For 7 crystals with the fluorite structure, the table gives lattice parameter a and maximum zone-centre phonon frequency without LO shift. Everything in it was computed with PW91 in GPAW.

\begin{tabular}{lrr}
\hline
crystal & a (Å) & max. phonon at Γ, no LO shift (cm⁻¹) \\
\hline
MgF2 & 4.99 & 387 \\
CoSi2 & 5.37 & 327 \\
NiSi2 & 5.46 & 308 \\
CaF2 & 5.50 & 307 \\
HgF2 & 5.63 & 231 \\
PbF2 & 5.98 & 239 \\
BaF2 & 6.25 & 236 \\
\hline
\end{tabular}

The largest lattice parameter a here belongs to BaF2, at 6.25 Å. The smallest lattice parameter a belongs to MgF2, at 4.99 Å. The maximum zone-centre phonon frequency without LO shift and the lattice parameter a tend to move in opposite directions here. Where the maximum zone-centre phonon frequency without LO shift is higher, the lattice parameter a is usually smaller. PbF2 doesn't fit that tendency. Its maximum zone-centre phonon frequency without LO shift is higher than that of HgF2 (239 cm⁻¹ against 231 cm⁻¹), yet its lattice parameter a is larger (5.98 Å against 5.63 Å).